Below are 11 crystals that contain titanium with their volume per atom and formation energy. All values were calculated with PET-MAD-S 1.6 using UPET 0.3.1.

```
crystal,volume per atom (Å³),formation energy (eV/atom)
TiTaSi2 (Pmm2),15.2,-0.38
TiVSi4 (P2_1/m),13.4,-0.43
ZrTi2TaSi4 (Pmmm),15.7,-0.42
TiTa (CsCl type),17.5,0.09
Ti3Ru (Cmcm),15.7,-0.42
TiSi (Pnma),14.8,-0.80
Ti3Al2W3C4 (P-3m1),12.4,-0.53
ZrTiTa4Si12 (P2),14.5,-0.48
HfTi3As3C (R3m),15.8,-0.91
HfTi2MoN4 (I-4m2),10.2,-1.53
Ti3W4 (Fmmm),16.3,-0.04
```

Of all entries, TiTa has the largest volume per atom, at 17.5 Å³, and HfTi2MoN4 the smallest, at 10.2 Å³. As a rule, a larger volume per atom goes with a higher formation energy, though not in every case. HfTi3As3C goes against this: its volume per atom is larger than that of TiVSi4 (15.8 Å³ against 13.4 Å³), yet its formation energy is lower (-0.91 eV/atom against -0.43 eV/atom). The list may include crystals that cannot be made. Such calculations do not decide this, and some entries exist only on paper.